# Crystals that contain gallium, calculated minimum direct gaps

This page collects calculated minimum direct gaps for 11 crystals that contain gallium. The calculations used LDA in ABINIT 10.8.3. Structure relaxation was done separately, with PBEsol. Note on the mass column: these values come from the formulas, not from the calculations.

```
crystal     structure  mean atomic mass (u)  minimum direct gap (eV)
Y6ScGaN8         C2/m                    48                    0.552
YGa2N3           Immm                    45                    0.991
GaAlSb2         P-4m2                    85                    0.382
Al2GaInN4        P3m1                    37                    1.241
ScGaCu2O4       P-3m1                    38                    1.508
Al2GaBiO6          Pm                    43                    2.693
AlGa2In2N5       R-3m                    47                    1.166
GaInCu2O4       P-3m1                    47                    0.948
GaInO3            R32                    47                    1.811
GaAlP2          I-42d                    40                    1.473
Al2GaInO6          Pm                    33                    2.467
```

Where the mean atomic mass is higher, the minimum direct gap is usually smaller. An example against the trend: Al2GaBiO6 has a mean atomic mass of 43 u, Al2GaInN4 one of 37 u. The minimum direct gap of Al2GaBiO6 is 2.693 eV, which is larger than 1.241 eV for Al2GaInN4.